A table of formation energy, density and mean nearest-neighbour distance for crystals of three elements

I ran SevenNet-0 calculations in SevenNet for 13 crystals of three elements, and the table below gives the formation energy, density and mean nearest-neighbour distance that came out of them. The column with the mean atomic mass needs no calculation, as it is fixed by the formula.

| crystal | structure | formation energy (eV/atom) | mean atomic mass (u) | density (g/cm³) | mean nearest-neighbour distance (Å) |
|---|---|---|---|---|---|
| MgNb2O6 | P-42_1m | -2.625 | 34.0 | 4.68 | 1.95 |
| Mg2Cu3O5 | Imm2 | -1.296 | 31.9 | 4.80 | 1.97 |
| BaTi3O6 | P4/mmm | -2.698 | 37.7 | 5.17 | 2.09 |
| Y3NbO7 | Cmcm | -3.300 | 42.9 | 5.28 | 2.11 |
| KSnO3 | P4mm | -1.288 | 41.2 | 3.91 | 2.19 |
| Co4NiGe | P-6m2 | -0.013 | 61.2 | 9.00 | 2.33 |
| Ba3HfF10 | Pmmm | -3.778 | 55.7 | 5.80 | 2.39 |
| CoNi2W | Pmmm | -0.062 | 90.0 | 12.39 | 2.50 |
| TiCo3Cu4 | P3m1 | 0.073 | 59.9 | 8.33 | 2.50 |
| Zr2SeN | P4/mmm | -0.972 | 68.9 | 7.01 | 2.52 |
| YMnSi | P4/nmm | -0.605 | 57.3 | 5.17 | 2.60 |
| Li2GaAu | F-43m | -0.500 | 70.1 | 7.60 | 2.71 |
| Ge3SnSe4 | Cmmm | -0.253 | 81.6 | 5.59 | 2.86 |

The mean nearest-neighbour distance ranges from 1.95 Å for MgNb2O6 up to 2.86 Å for Ge3SnSe4. The mean nearest-neighbour distance follows the mean atomic mass fairly well, in the sense that crystals whose mean atomic mass is higher mostly have a larger mean nearest-neighbour distance too. CoNi2W and YMnSi go against the trend. With a mean atomic mass of 90.0 u, CoNi2W lies above YMnSi at 57.3 u, while its mean nearest-neighbour distance is smaller, at 2.50 Å against 2.60 Å.